The table lists the maximum atomic spin moment and density of states near the Fermi level of 13 point defects in crystals that contain niobium, calculated with r2SCAN in VASP.

| crystal | crystal structure | defect | max. spin moment of an atom (μB) | DOS within 0.4 eV of the Fermi level (states/eV per atom) |
|---|---|---|---|---|
| Nb | bcc | 12.5% V | 1.8 | 1.2 |
| NbCo4Mo | F-43m | 25% Fe | 2.7 | 1.0 |
| NbCo4Pt | F-43m | Pt-on-Co antisite, cell of 24 atoms | 1.8 | 1.0 |
| NbCo6Mo | P-6m2 | Pt-doped, cell of 24 atoms | 0.9 | 0.7 |
| NbCuPd6 | P4/mmm | Fe-doped, cell of 32 atoms | 3.6 | 0.6 |
| Ti2NbSi2 | P4/mbm | Mn-doped, cell of 30 atoms | 3.2 | 0.5 |
| TaNb2VO8 | Cmm2 | O vacancy (site 2 of 4), cell of 23 atoms | 2.3 | 0.4 |
| NbAlCo2 | Heusler | Al vacancy, cell of 31 atoms | 1.1 | 0.4 |
| NbC | rock salt | Cr-doped, cell of 32 atoms | 2.5 | 0.4 |
| NbCrO4 | I-4m2 | 5% N | 2.7 | 0.2 |
| NbVO4 | I4_1md | 16.7% W | 2.0 | 0.2 |
| Ba2NbFeO6 | P4/mmm | 16.7% Cl | 3.7 | 0.2 |
| Li2NbOsO6 | R-3 | Te-doped, cell of 40 atoms | 1.9 | 0.1 |

Across this table, maximum atomic spin moment and density of states near the Fermi level vary without a clear connection. The largest maximum atomic spin moment belongs to Ba2NbFeO6 with 16.7% Cl, at 3.7 μB, and the smallest maximum atomic spin moment to Pt-doped NbCo6Mo, at 0.9 μB. Split the table: 4 crystals contain cobalt, with a mean maximum atomic spin moment of 1.6 μB. The others average 2.6 μB.